# Results for crystals that contain nitrogen: longitudinal speed of sound and transverse speed of sound

Below, the longitudinal speed of sound and transverse speed of sound are listed for 15 crystals that contain nitrogen. These values were obtained from calculations with PET-MAD-S 1.6 in UPET.

```
crystal	structure	longitudinal speed of sound (km/s)	transverse speed of sound (km/s)
Ta3Nb3C2N	P3	5.65	2.9
Nb2AlN3	C2/m	8.08	4.5
Zr2HfTi2N5	R-3m	7.22	4.2
ScAlN2	R-3m	10.27	6.4
VW2CN2	P3m1	6.50	3.7
HfWN2	P-6	5.94	3.4
In4As2PN	R3m	4.37	2.3
Sc3AlInN5	P2/m	8.72	5.2
TiWCN	R3m	6.48	3.6
ScTiN2	Pmmn	9.79	5.9
Y2Sc4InN7	R3m	7.97	4.9
LuY3N4	Pm-3m	6.69	4.2
HfW3N4	C2/m	6.02	3.5
ZrWMoN3	Cmc2_1	6.68	3.8
ZrTi2NbN4	Cmmm	7.93	4.4
```

Where the longitudinal speed of sound is higher, the transverse speed of sound is mostly higher too. Against this tendency, Nb2AlN3 has a higher longitudinal speed of sound than Y2Sc4InN7 (8.08 km/s against 7.97 km/s) and still a lower transverse speed of sound (4.5 km/s against 4.9 km/s). Of all crystals listed, ScAlN2 has the highest longitudinal speed of sound, at 10.27 km/s, and In4As2PN the lowest, at 4.37 km/s.